Calculated formation energy and elastic constant C11 of crystals of space group P3m1 that contain phosphorus

We ran PET-OMAD-S calculations in UPET on 8 crystals of space group P3m1 that contain phosphorus and collected their formation energy and elastic constant C11 in the table below.

```
crystal	formation energy (eV/atom)	C11 (GPa)
In8Sb4As3P	-0.1045	73
In8Sb4AsP3	-0.0901	77
AlIn2Sb2P	-0.0995	86
Al2Ga2Sb3P	-0.1673	95
Al6SbAs2P3	-0.4108	116
Al5InP3N3	-0.5269	158
Al6AsPN4	-0.8678	162
B2PN	-0.3533	379
```

The formation energy ranges from -0.8678 eV/atom for Al6AsPN4 up to -0.0901 eV/atom for In8Sb4AsP3. Crystals with a higher elastic constant C11 tend to have a lower formation energy, though this is a tendency and not a strict rule. Take B2PN (elastic constant C11 379 GPa, formation energy -0.3533 eV/atom) and Al5InP3N3 (elastic constant C11 158 GPa, formation energy -0.5269 eV/atom). The first has the higher elastic constant C11, but its formation energy is higher, which goes against the trend.